Calculated mean nearest-neighbour distance and surface energy for films with (001) faces that contain oxygen

We calculated the mean nearest-neighbour distance and surface energy of 11 films with (001) faces that contain oxygen with PET-MAD-S 1.6. The calculations were run in UPET 0.3.1, and the results are collected in the table below.

| crystal | crystal structure | film | mean nearest-neighbour distance (Å) | surface energy (J/m²) |
|---|---|---|---|---|
| NaVO3(001) | C2/c | 5.5 Å | 1.7943 | 0.43 |
| CaMoO4(001) | I4_1/a | 8.5 Å | 1.8727 | 0.54 |
| YVO4(001) | I4_1/a | 5.7 Å | 1.8006 | 0.81 |
| In2MoO6(001) | P4_2/mnm | 9.6 Å | 1.9555 | 1.40 |
| PbCO3(001) | Pnma | 12.8 Å | 1.5348 | 0.34 |
| HfWO4(001) | P2_1 | 10.4 Å | 1.9987 | 2.31 |
| TaNO(001) | C2/m | 6.4 Å | 1.9314 | 1.19 |
| HfO2(001) | Pbca | 15.3 Å | 2.0524 | 1.87 |
| LaRhO3(001) | Pnma | 10.9 Å | 2.0913 | 1.49 |
| SrZrO3(001) | Pnma | 5.8 Å | 2.0868 | 1.25 |
| ZnWO4(001) | P2/c | 7.5 Å | 1.8289 | 1.19 |

Among these crystals the mean nearest-neighbour distance is largest for LaRhO3(001) and smallest for PbCO3(001), with values of 2.0913 Å and 1.5348 Å. The mean nearest-neighbour distance and the surface energy tend to go together here. Where the mean nearest-neighbour distance is larger, the surface energy is mostly higher as well. Compare LaRhO3(001) with HfWO4(001): the mean nearest-neighbour distance of LaRhO3(001) is larger (2.0913 Å against 1.9987 Å), while its surface energy is lower (1.49 J/m² against 2.31 J/m²). This runs against the tendency.